Calculated maximum atomic spin moment and volume per atom for crystals of space group C2/m that contain sulfur

Using GPAW with PBEsol, we obtained the maximum atomic spin moment and volume per atom of 7 crystals of space group C2/m that contain sulfur, listed in the table below. The mean atomic mass is not a result of the calculations. It follows directly from the formula.

| crystal | mean atomic mass (u) | max. spin moment of an atom (μB) | volume per atom (Å³) |
|---|---|---|---|
| MnBiS2Cl | 72.7 | 4.3 | 21.565 |
| MnPb4Te3S2 | 133.1 | 4.1 | 28.130 |
| Mn2SeS | 55.2 | 3.9 | 17.203 |
| MnCr2S4 | 41.0 | 3.6 | 15.796 |
| LiCrS2 | 30.8 | 2.5 | 15.028 |
| Li2TaVGa2S8 | 45.8 | 1.5 | 18.653 |
| V3S4 | 40.2 | 1.4 | 14.774 |

- The volume per atom and the mean atomic mass tend to move together. Where the volume per atom is larger, the mean atomic mass is mostly higher too.
- LiCrS2 and V3S4 go against this tendency. LiCrS2 has the larger volume per atom (15.028 Å³ against 14.774 Å³), yet its mean atomic mass, 30.8 u, is lower than that of V3S4, 40.2 u.
- Of all entries, MnPb4Te3S2 has the largest volume per atom, 28.130 Å³, and V3S4 the smallest, 14.774 Å³.